Computed density of states near the Fermi level, volume per atom and formation energy of crystals that contain selenium

I calculated the density of states near the Fermi level, volume per atom and formation energy of 6 crystals that contain selenium with rev-vdW-DF2 in VASP, and the results are in the table below.

| crystal | DOS within 0.2 eV of the Fermi level (states/eV per atom) | volume per atom (Å³) | formation energy (eV/atom) |
|---|---|---|---|
| Cd2Sn2Se3S (Pm) | 0.1 | 24.615 | -0.4938 |
| Mg2Mn2Te2SeS (P4mm) | 0.3 | 21.962 | -0.5967 |
| Ni2SeSO (P-6m2) | 0.7 | 13.427 | -0.3731 |
| HfTeSe (P3m1) | 0.2 | 27.397 | -1.0778 |
| FeSe (rock salt) | 1.9 | 16.365 | 0.0862 |
| Ge3Se5S (P3m1) | 0.3 | 22.418 | -0.1527 |

The smallest volume per atom belongs to Ni2SeSO, at 13.427 Å³. The largest belongs to HfTeSe, at 27.397 Å³. Crystals with a larger volume per atom mostly have a lower density of states near the Fermi level. HfTeSe and Cd2Sn2Se3S go against this. The volume per atom of HfTeSe is larger (27.397 Å³ against 24.615 Å³), but its density of states near the Fermi level is higher than that of Cd2Sn2Se3S (0.2 states/eV per atom against 0.1 states/eV per atom).